Worked example with crystals of three elements and their minimum optical phonon frequency, shear modulus and elastic constant C11

We calculated the minimum optical phonon frequency, shear modulus and elastic constant C11 for 17 crystals of three elements and collected the results in the table below. The method was SevenNet-l3i5, and the program was SevenNet.

| crystal | structure | min. optical phonon at Γ (cm⁻¹) | shear modulus (GPa) | C11 (GPa) |
|---|---|---|---|---|
| V6FeAu | Pm-3 | 131.15 | 50.6 | 234 |
| Ca2Ti2O5 | P4/mmm | -71.84 | 61.9 | 290 |
| Mg4AsI5 | P-62m | -129.17 | 6.8 | 29 |
| Ti3NbCo8 | R3m | 49.03 | 63.0 | 275 |
| FePd6Pt | P4/mmm | -43.97 | 57.1 | 187 |
| AgAu2Sb | P-6m2 | 25.83 | 7.1 | 93 |
| Co2NiAg | I4/mmm | 120.78 | 65.2 | 236 |
| CoNiPt | P3m1 | 78.94 | 63.8 | 266 |
| Hg5Te4Se | I-4m2 | 16.35 | 12.0 | 57 |
| MgHgS2 | P-4m2 | 55.22 | 14.9 | 72 |
| Zr2NO | R-3m | 147.33 | 79.8 | 340 |
| MnNiTe2 | R-3m | 86.24 | 28.6 | 144 |
| Sr2Cd5Ag5 | P-6m2 | 33.04 | 14.3 | 66 |
| Sc3InN | Pm-3m | 107.98 | 57.6 | 189 |
| Fe8Co7Pt | P4/mmm | 46.33 | 52.0 | 100 |
| La3InO | Pm-3m | 29.58 | 17.7 | 89 |
| TaNb2C3 | I4/mmm | 111.33 | 163.1 | 514 |

The highest shear modulus in the table belonged to TaNb2C3, with 163.1 GPa, and the lowest to Mg4AsI5, with 6.8 GPa. The elastic constant C11 and the shear modulus tended to move together. Crystals whose elastic constant C11 was higher mostly had a shear modulus that was higher. The trend did not hold for every pair. Ca2Ti2O5 had the higher elastic constant C11 (290 GPa against 236 GPa), yet its shear modulus (61.9 GPa) was lower than that of Co2NiAg (65.2 GPa).

We listed imaginary frequencies as negative numbers in this table. Wherever one appeared, the structure was not stable in the form we had computed.